Table of change in volume per atom and substitution energy for tin-doped crystals

The following table gives the change in volume per atom and substitution energy of 12 tin-doped crystals. The values are results of r2SCAN calculations carried out in VASP 6.6.1.

| crystal | crystal structure | defect | change in volume (%) | substitution energy (eV) |
|---|---|---|---|---|
| LuVO4 | I4_1/a | Sn-doped, cell of 24 atoms | -1.10 | 7.3 |
| Ta2O5 | Cmmm | Sn-doped, cell of 28 atoms | 1.09 | 6.7 |
| Al5InN6 | Cm | Sn-doped, cell of 36 atoms | 2.94 | 5.4 |
| TaNbP4 | Cm | Sn-doped, cell of 36 atoms | 1.58 | 4.6 |
| CoNi3Si8 | I4/mmm | Sn-doped, cell of 24 atoms | 3.57 | 1.6 |
| LiInTe2 | I-42d | Sn-doped, cell of 32 atoms | 0.89 | 1.3 |
| GaInAs2 | R3m | Sn-doped, cell of 28 atoms | 1.06 | 1.2 |
| Ga4In2Sb3P3 | Pmm2 | Sn-doped, cell of 24 atoms | 0.31 | 1.1 |
| Si7Ge | P3m1 | Sn-doped, cell of 32 atoms | 1.61 | 0.7 |
| Ti2NbAl9 | C2/m | Sn-doped, cell of 36 atoms | 1.13 | 0.6 |
| Na2CdPb | F-43m | Sn-doped, cell of 32 atoms | 1.59 | 0.5 |
| Cu3AsS4 | P-43m | Sn-doped, cell of 32 atoms | 1.25 | -1.3 |

The substitution energy ranges from -1.3 eV for Sn-doped Cu3AsS4 to 7.3 eV for Sn-doped LuVO4. Between change in volume per atom and substitution energy the table reveals no consistent trend. The defects are neutral, and their energies refer to atoms exchanged with the pure elements.